### Results for films that contain zinc: surface energy and mean nearest-neighbour distance

For 13 films that contain zinc, the surface energy and mean nearest-neighbour distance were computed at the PET-MAD-S 1.6 level with UPET 0.3.1. The table gives the results.

```
crystal	crystal structure	film	surface energy (J/m²)	mean nearest-neighbour distance (Å)
ScZn3(0001)	P6_3/mmc	6.6 Å	1.332	2.71
LiZn(111)	Fd-3m	3.6 Å	0.539	2.61
ZnCd3Se4(11-20)	P3m1	8.4 Å	0.299	2.53
ZnAl4Cu(100)	I422	6.2 Å	1.119	2.48
ZnS(110)	zinc blende	11.4 Å	0.542	2.29
ZnO(100)	P4_2/mnm	11.0 Å	0.761	1.90
Zn2TeSe(11-20)	R3m	6.3 Å	0.386	2.46
MgZn3SeS3(010)	Cm	3.9 Å	0.417	2.28
NaZnSb(100)	P4/nmm	6.6 Å	0.438	2.81
Zn5Te4Se(010)	Cm	6.4 Å	0.383	2.53
ZnSiP2(11-20)	R3m	5.7 Å	0.805	2.22
ZnHgSe2(10-10)	P6_3mc	10.8 Å	0.279	2.48
Mg4ZnS5(100)	C2/m	21.2 Å	1.271	2.48
```

We find no clear link between the mean nearest-neighbour distance and the surface energy for this set of crystals. A similar mean nearest-neighbour distance does not guarantee a similar surface energy. Zn2TeSe(11-20) and Mg4ZnS5(100) have mean nearest-neighbour distances of 2.46 Å and 2.48 Å but surface energies of 0.386 J/m² and 1.271 J/m².